Results for crystals that contain sulfur: minimum direct gaps

Listed below are 8 crystals that contain sulfur with their minimum direct gaps, as obtained from HSE06 calculations in Quantum ESPRESSO. These calculations were performed on structures that had already been relaxed at the r2SCAN level. Unlike the other columns, the mean atomic mass is determined by the composition alone and does not come from the calculations.

| crystal | structure | minimum direct gap (eV) | mean atomic mass (u) |
|---|---|---|---|
| NaHS | P2_1/m | 4.4 | 19 |
| BeS | zinc blende | 6.9 | 21 |
| FeS2 | Pnnm | 2.8 | 40 |
| MgZn2CdS4 | P3m1 | 2.7 | 49 |
| SrS2 | I4/mmm | 2.8 | 51 |
| BaSrCu2S2F2 | P4mm | 2.9 | 57 |
| MgCd5S6 | P31m | 2.4 | 65 |
| Ba2S3 | I4_1md | 2.6 | 74 |

The mean atomic mass and the minimum direct gap largely run in opposite directions: the larger the minimum direct gap, the lower the mean atomic mass in most cases. One deviation is found for BaSrCu2S2F2 and MgZn2CdS4. The minimum direct gap is 2.9 eV for BaSrCu2S2F2 and 2.7 eV for MgZn2CdS4, while the mean atomic mass is 57 u and 49 u, so the mean atomic mass of BaSrCu2S2F2 is higher despite its larger minimum direct gap. Among the listed crystals, the minimum direct gap of BeS is largest and that of MgCd5S6 is smallest, with 6.9 eV and 2.4 eV respectively.